# Calculated maximum zone-centre phonon frequency without LO shift, Poisson's ratio and shear modulus of crystals that contain molybdenum

For 20 crystals that contain molybdenum, the maximum zone-centre phonon frequency without LO shift, Poisson's ratio and shear modulus were calculated with PET-OMAD-S+D3(BJ), using UPET, and are summarised in the table. The column of mean atomic mass is derived from the chemical formula alone. Whether each of these crystals can actually be made is not established by such calculations, and some exist only on paper.

```
crystal,"max. phonon at Γ, no LO shift (cm⁻¹)",mean atomic mass (u),Poisson's ratio,shear modulus (GPa)
WMoTeSe3 (Pmn2_1),329.59,107.38,0.302,32.00
Mo4Te3Se2S3 (Pm),405.44,85.06,0.270,38.02
Mo5Te3Se7 (Cm),335.33,94.36,0.262,39.55
MoTeSe (Pm),324.87,100.84,0.258,39.28
WMoO4 (Cm),697.66,57.30,0.258,59.12
Mo4TeSe4S3 (Pm),427.84,76.96,0.250,44.67
MoTeSe (Pmma),326.24,100.84,0.244,42.25
MoTeSe (Cm),325.98,100.84,0.243,42.77
Mo4TeSe4S3 (Cm),432.44,76.96,0.242,44.82
Mo4Te2Se5S (Pm),395.48,88.83,0.242,43.32
W2Mo2TeS7 (P3m1),459.28,75.97,0.240,50.39
Mo4Te5S3 (Pm),402.46,93.17,0.239,42.44
WMo3S8 (Pmm2),468.72,60.68,0.238,51.72
WMo3S8 (Imm2),468.72,60.68,0.238,52.07
WMo2Se4S2 (Cm),414.84,83.97,0.235,47.47
WMoSe2S2 (Pm),431.89,83.64,0.233,49.38
W3MoSe2S6 (Cm),439.71,83.15,0.231,52.67
W2MoSi6 (C222),431.77,70.24,0.231,149.39
W2Mo2TeSe7 (Pm),353.93,103.33,0.230,47.48
WMo2Si6 (C222),429.78,60.47,0.227,148.51
```

On the whole, the maximum zone-centre phonon frequency without LO shift is lower where the mean atomic mass is higher, although the tendency is not strict. The tendency does not hold for W2Mo2TeS7 compared with WMo2Si6. With mean atomic mass values of 75.97 u and 60.47 u, their maximum zone-centre phonon frequencies without LO shift are 459.28 cm⁻¹ and 429.78 cm⁻¹, so the maximum zone-centre phonon frequency without LO shift of W2Mo2TeS7 is higher.